For each of 14 point defects in crystals that contain scandium, we calculated the defect formation energy and maximum gap near the Fermi level with PBEsol, using VASP 6.6.1, and the results are collected in the table below.

```
crystal     crystal structure                                                                      defect  defect formation energy (eV)  max. gap near the Fermi level (eV)
ScAl2In3N6               P3m1                                  In vacancy (site 3 of 3), cell of 35 atoms                          6.62                                 0.2
ScInSb2Te6                  –                    In-on-Sb antisite (site 1 of 2), sheet, cell of 20 atoms                         -0.24                                 0.2
ScBiSb2Te6                  –                           Te vacancy (site 3 of 6), sheet, cell of 19 atoms                          2.13                                 0.3
ScIn3N4                P4/mmm  In-on-Sc antisite, −3% biaxial strain in the (001) plane, cell of 32 atoms                          4.00                                 0.3
YSc2InN4                 P2/m                                          In-on-Y antisite, cell of 32 atoms                          4.00                                 0.9
Sc5In2N7                 C2/m                                  Sc vacancy (site 1 of 3), cell of 27 atoms                          9.43                                 1.1
Sc3In2N5                 Immm                           In-on-Sc antisite (site 2 of 2), cell of 30 atoms                          4.73                                 1.3
Sc2BiClO4              P4/mmm                                                Cl vacancy, cell of 31 atoms                          4.34                                 1.3
Sc2GaInO6               P-3m1                         O vacancy (next to 3 Ga and 1 Sc), cell of 29 atoms                          3.85                                 1.5
Sc2GaIn2N5                R3m                                  Sc vacancy (site 1 of 2), cell of 29 atoms                          9.06                                 1.8
Sc2AlGaN4                 I-4                                         Ga-on-Al antisite, cell of 32 atoms                          1.75                                 2.7
LuScSi2O7                  C2                                   O vacancy (site 4 of 4), cell of 32 atoms                          5.94                                 2.8
ScNbSi2O8               I-4m2                           Nb-on-Si antisite (site 2 of 2), cell of 36 atoms                          3.27                                 3.0
ScAlGa2O6                  Cm                           Sc-on-Ga antisite (site 2 of 2), cell of 30 atoms                         -3.93                                 3.5
```

It helps to split the table in two. Of the crystals, 5 contain oxygen, and their mean maximum gap near the Fermi level is 2.4 eV, whereas the other crystals have a mean of 1.0 eV. The defect formation energy and the maximum gap near the Fermi level seem to vary independently in this set of crystals, with no clear pattern linking them.

We treat every defect as neutral, and the defect energies assume that atoms are exchanged with the pure elements.